# Calculated band gap and density of crystals that contain oxygen

This table summarizes calculated values of band gap and density for 7 crystals that contain oxygen. Each value comes from r2SCAN, as implemented in the unnamed code.

| crystal | structure | band gap (eV) | density (g/cm³) |
|---|---|---|---|
| Hg2O | Pn-3m | 0.000 | 10.0 |
| Pb3O4 | P4_2/mbc | 1.526 | 8.7 |
| Ba2NbInO6 | P4/mmm | 0.452 | 6.6 |
| Ba2YCu3O8 | P4/mmm | 0.000 | 6.6 |
| MgCd2O3 | P3m1 | 0.690 | 5.6 |
| Nb2O5 | Pmm2 | 1.794 | 5.1 |
| CaO2 | C2/c | 3.707 | 3.2 |

A larger band gap generally goes along with a lower density in this set. Among the departures from this tendency is Pb3O4. Its band gap of 1.526 eV exceeds the 0.452 eV of Ba2NbInO6, whereas its density (8.7 g/cm³) is higher than the 6.6 g/cm³ found for Ba2NbInO6.